I ran 9 crystals that contain molybdenum through CP2K at the rev-vdW-DF2 level. The table gives their effective hole masses. The structures were relaxed with PBE+D3(BJ) before these calculations. The mean atomic mass is not a result of the runs. It comes from the formula.

| crystal | structure | mean atomic mass (u) | hole mass (mₑ) |
|---|---|---|---|
| NbReMo2S8 | Pm | 61 | 0.80 |
| WMo3S8 | Pmm2 | 61 | 0.68 |
| W2Mo2SeS7 | Cm | 72 | 0.70 |
| W3MoS8 | Pmm2 | 75 | 0.65 |
| WMoSeS3 | P3m1 | 76 | 0.71 |
| WMo2Se3S3 | Cm | 79 | 0.76 |
| MoSe2 | R3m | 85 | 0.84 |
| W3MoTe4Se4 | Pmm2 | 123 | 1.08 |
| WMoTe4 | Cm | 132 | 1.30 |

Mean atomic mass and effective hole mass tend to go together. Where the mean atomic mass is higher, the effective hole mass is usually larger too. Compare W3MoS8 with NbReMo2S8. W3MoS8 has a higher mean atomic mass (75 u against 61 u). Its effective hole mass, though, is smaller: 0.65 mₑ against 0.80 mₑ. The largest effective hole mass in the table belongs to WMoTe4 (1.30 mₑ). The smallest belongs to W3MoS8 (0.65 mₑ).